Listed are 13 crystals of space group R-3m with their volume per atom and formation energy, as calculated by PBE+D3(BJ) in VASP. The column of mean atomic mass is derived from the chemical formula alone.

| crystal | volume per atom (Å³) | mean atomic mass (u) | formation energy (eV/atom) |
|---|---|---|---|
| Mo4Te3 | 19.0 | 109.5 | 0.334 |
| Sc2As2Te3 | 25.3 | 88.9 | −0.108 |
| Al2Bi2Te3 | 28.4 | 122.1 | −0.226 |
| PtTe | 22.3 | 161.3 | −0.316 |
| AlAuI4 | 31.0 | 121.9 | −0.423 |
| PbBi6S10 | 25.5 | 104.8 | −0.490 |
| AlAuBr4 | 25.1 | 90.6 | −0.496 |
| AlAuCl4 | 21.1 | 61.0 | −0.544 |
| Sc2Bi2Se3 | 26.0 | 106.4 | −0.548 |
| Nb3Br8 | 25.2 | 83.5 | −1.154 |
| K2SeBr3Cl3 | 29.1 | 55.9 | −1.199 |
| Rb2SeBr3Cl3 | 30.5 | 66.2 | −1.234 |
| ZrCl | 22.2 | 63.3 | −1.383 |

On the whole, the formation energy is higher where the mean atomic mass is higher, although the tendency is not strict. One departure from this is found for PtTe compared with Mo4Te3. The mean atomic mass is higher for PtTe (161.3 u against 109.5 u), but the formation energy is lower (−0.316 eV/atom against 0.334 eV/atom). A further exception is found for AlAuI4 and Sc2As2Te3: AlAuI4 has the higher mean atomic mass (121.9 u against 88.9 u), yet its formation energy is lower (−0.423 eV/atom against −0.108 eV/atom). Of the crystals listed, Mo4Te3 has the highest formation energy, at 0.334 eV/atom, and ZrCl the lowest, at −1.383 eV/atom. Each step down the group raises the formation energy, as the series AlAuCl4 −0.544 eV/atom, AlAuBr4 −0.496 eV/atom, AlAuI4 −0.423 eV/atom shows. The 4 crystals that contain tellurium have a mean formation energy of −0.079 eV/atom, the others one of −0.830 eV/atom.